I computed the electron affinity and band gap for 8 films that contain gallium with PBE, using SIESTA, and collect the results in the following table. I took the crystal structures from earlier relaxations with PBEsol.

```
crystal          crystal structure                   film  electron affinity (eV)  band gap (eV)
ScGaN2(11-20)                 P3m1                  6.7 Å                   2.059            2.1
GaN(110)               zinc blende                  9.5 Å                   3.951            1.7
Ga3Sb2As(11-20)               P3m1                  4.2 Å                   3.586            1.2
AlGaAsP(11-20)                   –  8 Å, P at the surface                   4.101            1.2
Ga2SbP(11-20)                 P3m1                  8.1 Å                   3.679            1.1
GaInN2(010)                 Pmc2_1                 11.7 Å                   4.290            0.6
GaSb(110)              zinc blende                 10.8 Å                   3.789            0.6
Al2Ga3AsP4(010)                 Cm                  5.8 Å                   4.961            0.4
```

Crystals with a larger electron affinity mostly have a smaller band gap. I note an exception in GaN(110) and Ga2SbP(11-20): GaN(110) has the larger electron affinity (3.951 eV, against 3.679 eV for Ga2SbP(11-20)), while its band gap of 1.7 eV is larger than the 1.1 eV of Ga2SbP(11-20). Of the crystals in the table, 3 contain nitrogen. Their mean band gap is 1.5 eV, against 0.9 eV for the remaining ones.